# Net spin moment per atom and formation energy for a set of crystals of three elements

For 11 crystals of three elements we computed the net spin moment per atom and formation energy at the PBE level in Quantum ESPRESSO. The results are given in the following table. The mean atomic mass needs no calculation of this kind, since the formula fixes it.

| crystal | mean atomic mass (u) | net moment per atom (μB) | formation energy (eV/atom) |
|---|---|---|---|
| Ga2FeF9 (P-3m1) | 30.5 | 0.417 | -2.4997 |
| HfV3O8 (P2/m) | 38.3 | 0.250 | -2.5687 |
| NbCrN2 (P3m1) | 43.2 | 0.358 | -0.5988 |
| HfMnF6 (Fm-3m) | 43.4 | 0.625 | -3.3058 |
| CdCo2O3 (C2/m) | 46.4 | 0.000 | -0.6706 |
| VBrN (Cmmm) | 48.3 | 0.191 | -0.3972 |
| MnFe2Co2 (Fmmm) | 56.9 | 1.838 | 0.0656 |
| Co4Ni3Mo (P-4m2) | 63.5 | 0.711 | 0.0295 |
| LaCoSi (P4/nmm) | 75.3 | 0.101 | -0.6625 |
| MnCrTe2 (R3m) | 90.5 | 2.250 | 0.0465 |
| HfFeNi (Imma) | 97.7 | 0.536 | -0.3509 |

For the formation energy, the range runs from -3.3058 eV/atom for HfMnF6 up to 0.0656 eV/atom for MnFe2Co2. On the whole, the mean atomic mass goes up with the formation energy: where the formation energy is higher, the mean atomic mass is mostly higher too.

For MnFe2Co2 against HfFeNi it works the other way: the higher formation energy belongs to MnFe2Co2 (0.0656 eV/atom against -0.3509 eV/atom), but the mean atomic mass of MnFe2Co2 is lower (56.9 u against 97.7 u). The mean formation energy is -2.0751 eV/atom for the group of 3 crystals that contain hafnium, against -0.5859 eV/atom outside that group. A good pair to compare is CdCo2O3 and LaCoSi. Their formation energies are close, at -0.6706 eV/atom and -0.6625 eV/atom, while their mean atomic masses are well apart, at 46.4 u and 75.3 u.